Density, band gap and volume per atom calculated for crystals of space group Fmm2

Using the unnamed code with PBE, we computed the density, band gap and volume per atom of 7 crystals of space group Fmm2. The results are listed in the table. No calculation was needed for the mean atomic mass, as it was obtained from the formula of each crystal.

```
crystal     mean atomic mass (u)  density (g/cm³)  band gap (eV)  volume per atom (Å³)
CuF3                        30.1            3.677           0.33                 13.61
NiO                         37.3            4.611           0.00                 13.45
Ni3Si                       51.0            7.702           0.00                 11.01
ZnCd3Se2S2                  78.1            4.953           0.81                 26.18
RbTlS                      107.3            3.364           2.00                 52.97
PbSe                       143.1            4.063           1.55                 58.48
Rh3Os5                     157.5           18.443           0.00                 14.18
```

I found that a larger band gap usually went together with a larger volume per atom. An exception to this was CuF3: its band gap (0.33 eV) was larger than that of Rh3Os5 (0.00 eV), but its volume per atom (13.61 Å³) was smaller than that of Rh3Os5 (14.18 Å³). PBE usually gives volumes slightly larger than measured ones, and therefore densities that are slightly too low.